### Minimum optical phonon frequency, elastic constant C13, Young's modulus and Debye temperature of crystals that contain boron

Listed below are 10 crystals that contain boron with their minimum optical phonon frequency, elastic constant C13, Young's modulus and Debye temperature, all calculated with SevenNet-0 using SevenNet.

```
crystal,structure,min. optical phonon at Γ (cm⁻¹),C13 (GPa),Young's modulus (GPa),elastic Debye temperature (K)
Ba3Mg2HgB3O9F3,R3,15,45.9,52.1,272
RbZn2BCl2O3,R32,24,15.0,27.5,227
Mg2Ni3B,R-3m,43,91.5,136.6,446
BSbO4,P3_121,50,24.4,63.7,344
MoB2,P6_3/mmc,74,217.2,315.7,653
Mo4BP2C,P-3m1,75,259.0,169.3,407
ZrHfB2,P4/mmm,116,54.4,203.8,420
WB3,R-3m,122,198.0,309.3,553
GaBP2,P-4m2,168,88.4,88.4,393
TiB2,P6/mmm,350,151.2,351.7,899
```

The highest minimum optical phonon frequency in the table belongs to TiB2, at 350 cm⁻¹, and the lowest to Ba3Mg2HgB3O9F3, at 15 cm⁻¹. As a tendency, the Young's modulus increases with the minimum optical phonon frequency. An exception appears when GaBP2 is compared with MoB2. With a minimum optical phonon frequency of 168 cm⁻¹ against 74 cm⁻¹, GaBP2 has the higher minimum optical phonon frequency, while its Young's modulus (88.4 GPa) is lower than that of MoB2 (315.7 GPa).